Calculated with PW91 in SIESTA 5.4.2: formation energy and mean nearest-neighbour distance of 11 crystals that contain indium.

```
crystal,formation energy (eV/atom),mean nearest-neighbour distance (Å)
V3InO6 (R3),-1.93,1.78
Y2Al5InN8 (R-3m),-1.17,2.16
Sc4AlInIr2 (Pmmm),-0.76,2.86
Li2InPd (F-43m),-0.50,2.79
InCuO (Cmme),-0.49,2.03
Al2InAsN2 (P3m1),-0.45,2.09
Sc4AlInFe2 (Pmmm),-0.30,2.79
InAs (zinc blende),-0.27,2.69
AlIn2SbN4 (I-4),-0.15,2.06
In2SbP (R3m),-0.14,2.67
Ga3In2Sb4P (R3m),-0.12,2.66
```

The formation energy ranges from -1.93 eV/atom for V3InO6 to -0.12 eV/atom for Ga3In2Sb4P. Here the mean nearest-neighbour distance varies without a clear connection to the formation energy. Split the table into the 3 crystals that contain antimony and the rest. The mean formation energy is -0.14 eV/atom in the first group and -0.73 eV/atom in the second.